## Formation energy, effective electron mass and minimum direct gap of crystals that contain oxygen

I calculated the formation energy, effective electron mass and minimum direct gap of 11 crystals that contain oxygen with r2SCAN in the unnamed plane-wave code, and the table below lists the results. The mean atomic mass is not a result of the calculations. It follows from the formula. Whether every crystal here can be made is not something these calculations show. Some are only on paper.

\begin{tabular}{lrrrrr}
\hline
crystal & structure & formation energy (eV/atom) & electron mass (mₑ) & minimum direct gap (eV) & mean atomic mass (u) \\
\hline
Ti2SiGeO8 & I-4m2 & -2.73 & 3.6 & 3.124 & 27 \\
KPb2BiO6 & I-42m & -1.11 & 2.7 & 1.250 & 76 \\
ScNbSiGeO8 & I-4m2 & -2.83 & 2.5 & 3.765 & 31 \\
ZrAl2O5 & Cmcm & -3.37 & 1.5 & 5.489 & 28 \\
Li2TaPO6 & R-3 & -2.51 & 1.3 & 4.506 & 32 \\
In2Ge3O6 & I4/mmm & -0.94 & 0.7 & 1.094 & 49 \\
Ba3Zr2PbO9 & P-3m1 & -3.04 & 0.6 & 3.602 & 63 \\
Mg2ZrTiO6 & I4mm & -3.00 & 0.5 & 3.708 & 28 \\
Mg4SiGeO8 & F-43m & -2.79 & 0.4 & 4.841 & 23 \\
Ca2SiGeO6 & Fm-3m & -2.75 & 0.3 & 3.001 & 28 \\
Sr2ZrPbO6 & P4/mmm & -2.69 & 0.2 & 1.773 & 57 \\
\hline
\end{tabular}

The minimum direct gap of ZrAl2O5, 5.489 eV, is the largest minimum direct gap here, while that of In2Ge3O6, 1.094 eV, is the smallest minimum direct gap. The minimum direct gap and the formation energy tend to move in opposite directions in this table, although a few rows break the pattern. Li2TaPO6 and Ba3Zr2PbO9 do not fit the trend: minimum direct gap 4.506 eV against 3.602 eV, yet formation energy −2.51 eV/atom against −3.04 eV/atom, so the formation energy of Li2TaPO6 is higher. The same kind of break shows up for Mg4SiGeO8 and Mg2ZrTiO6. With 4.841 eV, Mg4SiGeO8 has a larger minimum direct gap than Mg2ZrTiO6 with 3.708 eV, but Mg4SiGeO8 ends up with the higher formation energy, −2.79 eV/atom versus −3.00 eV/atom.